We computed the density, transverse speed of sound and volume per atom of 15 crystals of space group Cm that contain antimony at the PET-OMAD-S level in UPET, and the table gathers the values. The mean atomic mass in the table is not a calculated quantity. It follows directly from the chemical formula.

```
crystal        density (g/cm³)  transverse speed of sound (km/s)  mean atomic mass (u)  volume per atom (Å³)
Sc4AlInSb6                4.32                               1.2                 87.68                  33.7
AlGaIn3Sb5                5.42                               2.0                105.00                  32.1
AlGa2InSb3As              5.23                               2.2                 90.18                  28.6
Ga6Sb5As                  5.55                               2.2                 91.84                  27.5
Al2In3SbAs4               5.01                               2.3                 81.99                  27.2
Al7Sb4As3                 4.07                               2.8                 64.33                  26.3
Al2In3SbP4                4.30                               2.7                 64.41                  24.9
AlGaSbP                   4.28                               2.8                 62.36                  24.2
Al4SbAs2P                 3.60                               3.1                 51.31                  23.6
Al3Ga3SbAs3P2             4.25                               3.0                 58.22                  22.7
Al3In2Sb2N3               5.39                               2.5                 59.61                  18.4
Al2B4Sb2As3P              4.67                               3.5                 49.71                  17.7
Al2B4Sb2AsP3              4.16                               3.8                 42.38                  16.9
Al2In3SbN4                5.97                               2.8                 57.62                  16.0
GaB2SbN2                  4.41                               3.0                 40.19                  15.1
```

The transverse speed of sound ranges from 1.2 km/s for Sc4AlInSb6 to 3.8 km/s for Al2B4Sb2AsP3. On the whole, the mean atomic mass falls as the transverse speed of sound rises. One departure concerns Ga6Sb5As and Sc4AlInSb6. With 2.2 km/s, Ga6Sb5As has a higher transverse speed of sound than Sc4AlInSb6 with 1.2 km/s, but its mean atomic mass is higher: 91.84 u compared with 87.68 u.